Films with (110) faces compared by ionisation energy, minimum direct gap and surface energy

The table below lists the ionisation energy, minimum direct gap and surface energy of 12 films with (110) faces, as calculated with PBE in Quantum ESPRESSO.

```
crystal       crystal structure    film  ionisation energy (eV)  minimum direct gap (eV)  surface energy (J/m²)
HfSiO4(110)               F-43m   8.8 Å                   5.882                     0.69                  1.529
GaSb(110)           zinc blende   8.8 Å                   4.534                     0.84                  0.439
InP(110)            zinc blende  16.9 Å                   5.168                     0.88                  0.588
ZnSe2(110)                 Pa-3   4.5 Å                   5.325                     1.22                  0.193
ZnO(110)            zinc blende   8.2 Å                   5.976                     1.25                  0.868
BP(110)             zinc blende  20.9 Å                   5.485                     1.43                  1.963
KAg3Se2(110)               C2/m  12.7 Å                   4.782                     1.60                  0.182
ZnTe(110)           zinc blende  10.9 Å                   5.173                     1.64                  0.248
LiAgF2(110)               I-42d   7.3 Å                   6.295                     2.12                  0.281
MgZnO2(110)              P4/mmm   6.4 Å                   4.576                     2.47                  0.712
K2IBr(110)               P4/mmm   8.9 Å                   5.197                     3.24                  0.124
LiI(110)              rock salt   4.3 Å                   6.107                     3.93                  0.098
```

At the extremes of the table are LiAgF2(110), whose ionisation energy of 6.295 eV is the highest ionisation energy listed, and GaSb(110), whose ionisation energy of 4.534 eV is the lowest ionisation energy. No clear relation between the ionisation energy and the minimum direct gap is evident in this table.